Calculated elastic constant C44 and minimum optical phonon frequency for crystals that contain nickel

Using LAMMPS with MEAM, we calculated the elastic constant C44 and minimum optical phonon frequency for 10 crystals that contain nickel. The table shows what came out.

| crystal | structure | C44 (GPa) | min. optical phonon at Γ (cm⁻¹) |
|---|---|---|---|
| MnNi3 | Cu3Au type | 93.5 | 213 |
| MnCo4Ni3 | P-4m2 | 94.2 | 147 |
| CoNi2 | CdI2 type | 81.2 | 141 |
| Mn2Co3Ni3 | P-4m2 | 87.5 | 140 |
| MnNi4 | I4/mmm | 100.7 | 125 |
| Ni2Pd | P-3m1 | 64.2 | 106 |
| Ni2Pd | P6_3/mmc | 35.0 | 93 |
| FeCo3Ni | R3m | 70.4 | 84 |
| Fe2Co3Ni2 | I4mm | 96.9 | 83 |
| FeCo6Ni7 | P4/mmm | 109.3 | 65 |

MnNi3 has the highest minimum optical phonon frequency here, 213 cm⁻¹, while FeCo6Ni7 has the lowest minimum optical phonon frequency, 65 cm⁻¹. Sorting by elastic constant C44 leaves the minimum optical phonon frequency without a clear pattern. If we split the table, the 4 crystals that contain manganese come to a mean minimum optical phonon frequency of 156 cm⁻¹, compared with 95 cm⁻¹ for the others.